Calculated band gap and volume per atom of crystals that contain oxygen

For this exercise we took 11 crystals that contain oxygen and calculated their band gap and volume per atom with PBEsol, using VASP. The results are in the table.

<table>
<tr><th>crystal</th><th>band gap (eV)</th><th>volume per atom (Å³)</th></tr>
<tr><td>CdSnO2 (Cm)</td><td>0.9</td><td>18.36</td></tr>
<tr><td>WMo2O9 (Cmmm)</td><td>0.0</td><td>14.96</td></tr>
<tr><td>CsLaSn2O6 (P4/mmm)</td><td>1.0</td><td>13.88</td></tr>
<tr><td>HfSnO4 (C2/m)</td><td>3.3</td><td>13.83</td></tr>
<tr><td>MgZn2SnO4 (P3m1)</td><td>0.0</td><td>13.26</td></tr>
<tr><td>KTi2BiO6 (P4/mmm)</td><td>1.8</td><td>11.76</td></tr>
<tr><td>Hf5N5O2 (C2/m)</td><td>0.0</td><td>11.34</td></tr>
<tr><td>ZrSnO4 (Pmmn)</td><td>1.9</td><td>11.31</td></tr>
<tr><td>La3Al4BiO12 (Im-3m)</td><td>3.8</td><td>10.69</td></tr>
<tr><td>SrZrFe2O6 (R32)</td><td>0.0</td><td>10.64</td></tr>
<tr><td>Mg2Zn2SiSnO8 (Imm2)</td><td>1.8</td><td>10.55</td></tr>
</table>

Sorting the crystals by volume per atom did not put the band gap in any clear order. The volume per atom was largest for CdSnO2 at 18.36 Å³ and smallest for Mg2Zn2SiSnO8 at 10.55 Å³.